Crystals with the half-Heusler structure that contain arsenic: lattice parameter a and shear modulus

The table lists lattice parameter a and shear modulus for 9 crystals with the half-Heusler structure that contain arsenic. All values were calculated with PBEsol in VASP.

| crystal | a (Å) | shear modulus (GPa) |
|---|---|---|
| ZrCoAs | 5.7694 | 88.99 |
| TiRhAs | 5.8244 | 59.99 |
| ScNiAs | 5.7604 | 74.49 |
| TiCoAs | 5.5378 | 97.28 |
| HfIrAs | 6.0646 | 63.51 |
| HfRhAs | 6.0054 | 61.36 |
| TiIrAs | 5.8750 | 66.35 |
| LiHgAs | 6.2714 | 25.44 |
| MnPtAs | 5.9237 | 18.40 |

Sorted by lattice parameter a, the crystals show a mostly falling shear modulus. A crystal with a larger lattice parameter a usually has a lower shear modulus. HfIrAs and TiRhAs break the trend. The lattice parameter a is larger for HfIrAs (6.0646 Å) than for TiRhAs (5.8244 Å). The shear modulus is higher for HfIrAs (63.51 GPa) than for TiRhAs (59.99 GPa). Series with one element moving down a group: TiCoAs 97.28 GPa, TiRhAs 59.99 GPa, TiIrAs 66.35 GPa. The shear modulus does not change in one direction throughout.